The following table gathers the effective electron mass, mean nearest-neighbour distance and band gap of 20 crystals that contain scandium. All values come from calculations with PBE+D3(BJ), carried out in VASP 6.6.1.

\begin{tabular}{lrrrr}
\hline
crystal & structure & electron mass (mₑ) & mean nearest-neighbour distance (Å) & band gap (eV) \\
\hline
LaScTe3 & P3m1 & 1.73 & 2.89 & 1.0 \\
ScBi2SbSe6 & R3m & 0.20 & 2.81 & 0.4 \\
Sc4SbAs3Te4Se8 & R3m & 0.63 & 2.72 & 0.3 \\
ScSbSe3 & R3m & 0.76 & 2.71 & 0.7 \\
ScBi2SbS6 & R3m & 0.26 & 2.68 & 0.8 \\
ScAlTeSe2 & R3m & 0.43 & 2.66 & 0.5 \\
Sc2Se3 & R-3m & 0.53 & 2.64 & 1.0 \\
ScInSe3 & P3m1 & 0.18 & 2.60 & 1.0 \\
LuScI2O2 & P4mm & 2.65 & 2.51 & 2.1 \\
LuScBr2O2 & P4mm & 2.07 & 2.43 & 3.5 \\
Sc2Br3F3 & R3 & 2.95 & 2.28 & 3.0 \\
ScInCS & P3m1 & 1.39 & 2.22 & 1.0 \\
LiScH2F2 & R3m & 3.68 & 2.06 & 3.0 \\
ScHS2 & Cmc2\_1 & 0.68 & 1.95 & 1.1 \\
Sc2CO5 & Imm2 & 1.80 & 1.64 & 2.2 \\
ScBN2 & R3 & 0.42 & 1.61 & 0.6 \\
Sc2AlB3N6 & P-6 & 1.23 & 1.59 & 1.4 \\
ScH4NF4 & I4/mcm & 0.61 & 1.52 & 6.0 \\
ScB5N6 & P-62m & 0.65 & 1.51 & 2.4 \\
ScAlB10N12 & Imm2 & 0.70 & 1.49 & 3.0 \\
\hline
\end{tabular}

In the table, ScH4NF4 has the largest band gap and Sc4SbAs3Te4Se8 the smallest, with values of 6.0 eV and 0.3 eV respectively. On the whole, crystals with a larger band gap tend to have a smaller mean nearest-neighbour distance, although the trend is not without exceptions.

The tendency does not hold for LuScI2O2 and ScBN2. With a larger band gap (2.1 eV against 0.6 eV), LuScI2O2 still has a larger mean nearest-neighbour distance (2.51 Å against 1.61 Å). Another case of this kind is LuScBr2O2 set beside Sc2AlB3N6: the band gap of LuScBr2O2 is larger (3.5 eV versus 1.4 eV), whereas its mean nearest-neighbour distance is larger, 2.43 Å against 1.59 Å for Sc2AlB3N6. For the 3 crystals that contain fluorine, the mean band gap is 4.0 eV, and for all the others it is 1.4 eV. With PBE+D3(BJ), the calculated band gaps are usually smaller than those obtained in measurements.